## Calculated band gap, density and lattice parameter a across crystals of space group P4/nmm that contain fluorine

Here we compare 12 crystals of space group P4/nmm that contain fluorine by their band gap, density and lattice parameter a. Every value comes from an LDA calculation in VASP.

```
crystal  band gap (eV)  density (g/cm³)   a (Å)
SrClF             5.54              4.3  4.0266
CaClF             5.33              3.3  3.7877
PbClF             3.20              7.6  4.0165
BaAgTeF           1.59              7.1  4.4469
BaCuSF            1.45              5.9  3.9869
BaCuSeF           1.28              6.5  4.1196
BaCdPF            0.97              6.0  4.2529
BaCdAsF           0.83              6.6  4.3328
BaCuTeF           0.78              6.8  4.3204
BaAuTeF           0.57              8.9  4.4912
BaCdSbF           0.15              6.8  4.5186
CsKWF6            0.00              5.3  5.9880
```

The largest lattice parameter a belongs to CsKWF6 (5.9880 Å) and the smallest to CaClF (3.7877 Å). Crystals with a larger lattice parameter a mostly have a smaller band gap. The trend does not hold for BaAgTeF and BaCdPF. The lattice parameter a of BaAgTeF (4.4469 Å) exceeds that of BaCdPF (4.2529 Å), while the band gap of BaAgTeF (1.59 eV) is larger than the 0.97 eV of BaCdPF. Each step down the group brings a larger value of the lattice parameter a: BaCuSF 3.9869 Å, BaCuSeF 4.1196 Å, BaCuTeF 4.3204 Å. SrClF and BaCuSF have nearly the same lattice parameter a, 4.0266 Å and 3.9869 Å, but clearly different band gaps, 5.54 eV and 1.45 eV. Among the crystals, 3 contain chlorine. Their mean lattice parameter a is 3.9436 Å, against 4.4953 Å for all the others.

Because LDA usually gives slightly smaller volumes than measured, its densities run slightly too high. These calculations do not show whether all of these crystals can actually be made, and some of them exist only on paper.